# Crystals of space group P4/mmm with their calculated elastic constant C44, mean nearest-neighbour distance and elastic constant C13

Listed are 6 crystals of space group P4/mmm and their elastic constant C44, mean nearest-neighbour distance and elastic constant C13. The calculations used PET-OMAD-S+D3(BJ) and were carried out in UPET 0.3.1.

```
crystal     C44 (GPa)  mean nearest-neighbour distance (Å)  C13 (GPa)
SrCaAsBr           17                                2.993       4.08
SrCaPBr            20                                2.943      13.77
Rb2GeSnBr6          6                                2.940       6.62
CsRbSn2Cl6          5                                2.935       7.34
NaLiCl2            17                                2.641      12.93
ScInN2            124                                2.260     123.16
```

The elastic constant C44 is highest for ScInN2, at 124 GPa, and lowest for CsRbSn2Cl6, at 5 GPa. The elastic constant C13 mostly follows the elastic constant C44. A higher elastic constant C44 usually comes with a higher elastic constant C13. Compare SrCaAsBr with CsRbSn2Cl6. With 17 GPa against 5 GPa, SrCaAsBr has the higher elastic constant C44. Its elastic constant C13, however, is lower, at 4.08 GPa against 7.34 GPa.